Values of formation energy and density for 13 crystals of space group R-3m are given below. They were computed with UPET using PET-OMat-S+D3(BJ).

| crystal | formation energy (eV/atom) | density (g/cm³) |
|---|---|---|
| B6As | -0.1416 | 3.6 |
| La2Se3 | -1.8911 | 5.4 |
| As2Te2S | -0.0884 | 5.9 |
| B4C3 | 0.2423 | 3.0 |
| LiInCl4 | -1.4089 | 3.3 |
| AlTe | -0.2862 | 4.2 |
| Sb2Te2Se | -0.1985 | 6.4 |
| InTe | -0.2858 | 5.7 |
| CsPt2Se3 | -0.5991 | 7.6 |
| ZrRuN2 | -0.9045 | 8.8 |
| MgAl2Se4 | -0.9364 | 3.9 |
| InAgCl4 | -0.9506 | 4.3 |
| Sb2TeSe2 | -0.1983 | 6.2 |

Density: maximum 8.8 g/cm³ for ZrRuN2, minimum 3.0 g/cm³ for B4C3. Across the listed crystals, density and formation energy vary without a clear connection.